Computed with SevenNet-l3i5 (SevenNet 0.13.0): maximum zone-centre phonon frequency without LO shift and formation energy for 19 crystals that contain oxygen. Mean atomic mass comes straight from the formula, not from the calculations. These results say nothing about whether each crystal can be synthesised, and a few of them exist only on paper.

```
crystal     structure  max. phonon at Γ, no LO shift (cm⁻¹)  formation energy (eV/atom)  mean atomic mass (u)
Li2O3            C2/m                                1162.0                       −0.96                  12.4
SnSiO4           P2_1                                1054.7                       −2.04                  35.1
Sc2SiGeO7          Cm                                1037.7                       −2.85                  27.5
LiTa2AuO6          R3                                 846.6                       −2.19                  66.2
Sr2ScTaO6         R-3                                 802.4                       −3.21                  49.7
MgNb2Pb3O9      P-3m1                                 798.4                       −2.02                  65.0
Sr2ZrHfO6        I4/m                                 794.4                       −3.31                  54.1
HgSiO3            R32                                 774.9                       −1.37                  55.3
RbO              Immm                                 740.4                       −1.01                  50.7
Sc2Sn2O7        Fd-3m                                 738.6                       −2.39                  39.9
NaYZr2O6         Pmm2                                 734.5                       −3.05                  39.0
Ba2ScTaO6        Pmm2                                 716.8                       −3.13                  59.7
BaSc2ZrO6         R32                                 698.0                       −3.15                  41.4
TiAl2Bi3O9     P4/mmm                                 697.3                       −2.03                  58.2
Li2NbBiO6          R3                                 686.7                       −1.80                  41.2
NaSr2AuO4      P4/mmm                                 595.5                       −1.79                  57.4
Mg2Zn2OF6        Pmmn                                 581.4                       −2.74                  28.1
CsLaIrO4         I4mm                                 553.6                       −1.69                  75.4
CaZn3O4         P-43m                                 486.5                       −1.74                  37.5
```

There is no clear relation between the maximum zone-centre phonon frequency without LO shift and the mean atomic mass in this table.